For this exercise we calculated the volume per atom and lattice parameter c of 6 crystals of space group P222_1 with PBE, using CP2K, and collected the results in the table.

```
crystal     volume per atom (Å³)  c (Å)
GaInSbN                    22.73   5.07
HfSi2GeO8                  10.71   5.22
TiSi2Ge4Sn                 24.77   5.68
CdHgSeS                    28.60   6.11
GaInSbAs                   30.12   6.20
In4Sb2AsP                  32.38   6.37
```

Crystals with a larger lattice parameter c mostly have a larger volume per atom as well, although this is a tendency rather than a strict rule. Compare HfSi2GeO8 with GaInSbN. Although HfSi2GeO8 has the larger lattice parameter c of the two (5.22 Å against 5.07 Å), its volume per atom of 10.71 Å³ is smaller than the 22.73 Å³ of GaInSbN. Of the crystals in the table, In4Sb2AsP has the largest volume per atom, 32.38 Å³, and HfSi2GeO8 has the smallest, 10.71 Å³. If we take only the 3 crystals that contain indium, we find a mean volume per atom of 28.41 Å³, compared with 21.36 Å³ for all others.